Using PySCF at the LDA level, I obtained the band gaps of 9 crystals that contain arsenic, as listed below. The geometries come from a prior relaxation with r2SCAN+D3(BJ). I obtained the mean atomic mass from the formula of each crystal, not from the calculations.

| crystal | band gap (eV) | mean atomic mass (u) |
|---|---|---|
| WAsI (Pm) | 0.00 | 128.55 |
| W4As4I3Br (Pm) | 0.00 | 124.64 |
| W2As2IBr (Pm) | 0.00 | 120.72 |
| As3PSe6 (Pm) | 0.15 | 72.96 |
| As2TeS2 (I4_1md) | 1.28 | 68.31 |
| As4TeSeS4 (Imm2) | 1.39 | 63.45 |
| As2SeS2 (I4_1md) | 1.54 | 58.59 |
| AsS (wurtzite) | 0.00 | 53.49 |
| As2S3 (P2_1/c) | 1.71 | 49.20 |

The mean atomic mass and the band gap tend to move in opposite directions: where the mean atomic mass is higher, the band gap is mostly smaller. One counterexample is As2TeS2 compared with AsS. Its mean atomic mass is higher (68.31 u versus 53.49 u), while its band gap is larger (1.28 eV versus 0.00 eV). The 5 crystals that contain sulfur have a mean band gap of 1.18 eV. For the others the mean is 0.04 eV.

With LDA, calculated band gaps usually come out smaller than measured values. Some of these crystals exist only on paper, and calculations like mine do not show which of them can be made.